## Defect formation energy, outward shift of the neighbours, density of states near the Fermi level and maximum shift of a host atom for a set of point defects in crystals that contain titanium

Below are calculated values of the defect formation energy, outward shift of the neighbours, density of states near the Fermi level and maximum shift of a host atom for 10 point defects in crystals that contain titanium. The method is PBEsol, and the program is the unnamed code.

| crystal | crystal structure | defect | defect formation energy (eV) | mean outward shift of neighbours (Å) | DOS within 0.4 eV of the Fermi level (states/eV per atom) | max. shift of a host atom (Å) |
|---|---|---|---|---|---|---|
| ZrHfTi2Si8 | Amm2 | Si vacancy (site 6 of 6), cell of 35 atoms | 1.7 | -0.03 | 0.29 | 0.09 |
| TiCo2NiSi5 | Imm2 | Ti vacancy, cell of 35 atoms | 2.9 | -0.04 | 0.44 | 0.17 |
| TiNbCo4 | F-43m | Nb vacancy, cell of 23 atoms | 2.8 | -0.05 | 1.44 | 0.35 |
| TiN | I4/mmm | Ti vacancy, +0.75% biaxial strain in the (001) plane, cell of 53 atoms | 3.6 | 0.06 | 0.37 | 0.07 |
| MgTiCo6C2 | P4/mmm | Ti-on-Mg antisite, cell of 40 atoms | -0.8 | -0.10 | 0.61 | 0.22 |
| ZrTiSi2 | Pmc2_1 | Ti vacancy, cell of 31 atoms | 3.6 | -0.03 | 0.44 | 0.07 |
| TiFeO3 | R-3 | Fe vacancy, cell of 39 atoms | 0.3 | 0.11 | 0.36 | 0.15 |
| Ti2WMoSi4 | Pmm2 | Si vacancy (next to 1 Mo, 6 Si, 4 Ti and 1 W), cell of 31 atoms | 2.4 | -0.10 | 0.54 | 0.58 |
| TiTaNbO6 | C2/m | Nb-on-Ta antisite (site 1 of 2), cell of 36 atoms | 0.6 | 0.01 | 0.35 | 0.07 |
| ZrTiN2 | P4/mmm | N vacancy (next to 2 Ti and 4 Zr), cell of 31 atoms | 3.3 | 0.06 | 0.43 | 0.11 |

The mean outward shift of the neighbours is -0.06 Å for the 3 crystals that contain cobalt. It is 0.01 Å for the remaining crystals. The density of states near the Fermi level and the outward shift of the neighbours tend to move in opposite directions. Where the density of states near the Fermi level is higher, the outward shift of the neighbours is mostly smaller. Compare the Ti vacancy in TiN with the Si vacancy in ZrHfTi2Si8. The density of states near the Fermi level is higher for the Ti vacancy in TiN (0.37 states/eV per atom) than for the Si vacancy in ZrHfTi2Si8 (0.29 states/eV per atom). Still, the outward shift of the neighbours of the Ti vacancy in TiN is larger, at 0.06 Å against -0.03 Å. The defects are neutral. Their energies are for atoms exchanged with the pure elements.